These are my r2SCAN results from VASP for 9 films with (100) faces, listing the electron affinity, minimum direct gap and ionisation energy of each. Before these calculations, the geometries had already been relaxed with LDA.

```
crystal       crystal structure    film  electron affinity (eV)  minimum direct gap (eV)  ionisation energy (eV)
Al3As2P(100)              I-4m2   9.9 Å                   4.581                    1.428                     5.7
TiSnO4(100)               I-4m2   7.6 Å                   3.987                    3.751                     7.4
SnO2(100)              I4_1/amd   8.0 Å                   5.008                    2.152                     7.1
GaInSb2(100)             Pmn2_1   8.8 Å                   3.764                    1.544                     5.0
CuAsS(100)                 Pnma   5.6 Å                   4.134                    0.585                     4.6
YSc5N6(100)                C2/m   9.6 Å                   2.795                    0.883                     3.4
ZrHfO4(100)                Pmmn   7.1 Å                   1.927                    4.091                     5.9
Bi2Se3(100)                Pnma  17.5 Å                   4.225                    1.351                     5.4
GaTlSe2(100)             I4/mcm  15.6 Å                   4.833                    0.840                     5.7
```

Crystals with a larger minimum direct gap mostly have a higher ionisation energy as well, though not in every case. One case that doesn't fit is GaInSb2(100) compared with GaTlSe2(100). The minimum direct gap of GaInSb2(100) is 1.544 eV and that of GaTlSe2(100) is 0.840 eV, but the ionisation energy of GaInSb2(100) (5.0 eV) is lower than the 5.7 eV of GaTlSe2(100).